## Computed Debye temperature and maximum zone-centre phonon frequency without LO shift for crystals of space group P2/m that contain tungsten

The Debye temperature and maximum zone-centre phonon frequency without LO shift in this table rest on calculations with PET-OMAD-S in UPET and cover 10 crystals of space group P2/m that contain tungsten.

```
crystal  elastic Debye temperature (K)  max. phonon at Γ, no LO shift (cm⁻¹)
TiTa2W3                         242.14                                233.86
TaW3                            302.03                                205.71
NbW3                            320.54                                234.13
TaW6Mo                          322.57                                224.91
TaWMo2                          329.15                                237.62
NbWMo2                          354.31                                250.03
TaW3Si8                         551.57                                404.84
NbW3Si8                         574.09                                401.08
VW3Si8                          599.53                                423.09
WMo3N4                          659.05                                628.48
```

Of all entries, WMo3N4 has the highest Debye temperature (659.05 K) and TiTa2W3 the lowest Debye temperature (242.14 K). Crystals with a higher maximum zone-centre phonon frequency without LO shift tend to have a higher Debye temperature as well, though not in every case. Against the trend, the Debye temperature of TiTa2W3 is lower than that of TaW3, 242.14 K against 302.03 K, although its maximum zone-centre phonon frequency without LO shift is higher, 233.86 cm⁻¹ against 205.71 cm⁻¹. The Debye temperature drops steadily along VW3Si8 599.53 K, NbW3Si8 574.09 K, TaW3Si8 551.57 K, where a single element descends its group.